## Longitudinal speed of sound and linear thermal expansion coefficient at 300 K for crystals of space group I-42m: calculated values

Here we have 10 crystals of space group I-42m. Their longitudinal speed of sound and linear thermal expansion coefficient at 300 K were computed with PBEsol, using VASP.

\begin{tabular}{lrr}
\hline
crystal & longitudinal speed of sound (km/s) & linear thermal expansion at 300 K (×10⁻⁶/K) \\
\hline
Cs2HgSnTe4 & 2.08 & 28 \\
Na4Mg3ZnAs4 & 4.44 & 22 \\
Na4MgZn3As4 & 4.21 & 22 \\
Cu2HgSiTe4 & 3.62 & 8 \\
Cu2ZnSnSe4 & 4.16 & 7 \\
In4SbP3 & 4.37 & 4 \\
In4AsP3 & 4.58 & 4 \\
ZnAg2SnS4 & 4.31 & 4 \\
Al3GaSb4 & 4.51 & 4 \\
GaAl3N4 & 9.37 & 3 \\
\hline
\end{tabular}

For most of these crystals, a larger linear thermal expansion coefficient at 300 K goes along with a lower longitudinal speed of sound. The tendency does not hold for Na4Mg3ZnAs4 compared with Cu2ZnSnSe4. Although the linear thermal expansion coefficient at 300 K of Na4Mg3ZnAs4 is larger, at 22 ×10⁻⁶/K against 7 ×10⁻⁶/K, its longitudinal speed of sound of 4.44 km/s is higher than the 4.16 km/s of Cu2ZnSnSe4. For the longitudinal speed of sound, the extremes are GaAl3N4 (9.37 km/s) and Cs2HgSnTe4 (2.08 km/s).